The table below lists the mean nearest-neighbour distance and minimum direct gap of 11 sheets that contain gallium, all calculated with PBE+D3(BJ) in VASP 6.6.1.

\begin{tabular}{lrrr}
\hline
crystal & form & mean nearest-neighbour distance (Å) & minimum direct gap (eV) \\
\hline
AlGaO3 & single layer & 1.8323 & 2.2 \\
GaBiCS & 2 layers & 2.1389 & 0.3 \\
Al2GaInSe6 & 2 layers & 2.4396 & 0.6 \\
GaInS2 & turned 180°, S over In & 2.4428 & 1.5 \\
Ga2TeSe & turned 180°, Te over Ga & 2.5136 & 0.9 \\
GaCuBr4 & 3 layers & 2.5507 & 0.4 \\
GaTe & turned 180°, Te over a hollow & 2.5620 & 1.2 \\
GaInSe2 & parallel, Se over In & 2.5727 & 1.1 \\
GaIn5Se6 & 2 layers & 2.6117 & 1.1 \\
GaIn5Te2Se4 & single layer & 2.6649 & 1.1 \\
GaInTe2 & turned 180°, Te over a hollow & 2.6982 & 0.8 \\
\hline
\end{tabular}

For these crystals, knowing the mean nearest-neighbour distance tells you little about the minimum direct gap. Al2GaInSe6 and GaInS2 are a good example that a similar mean nearest-neighbour distance does not mean a similar minimum direct gap: 2.4396 Å and 2.4428 Å, but 0.6 eV and 1.5 eV.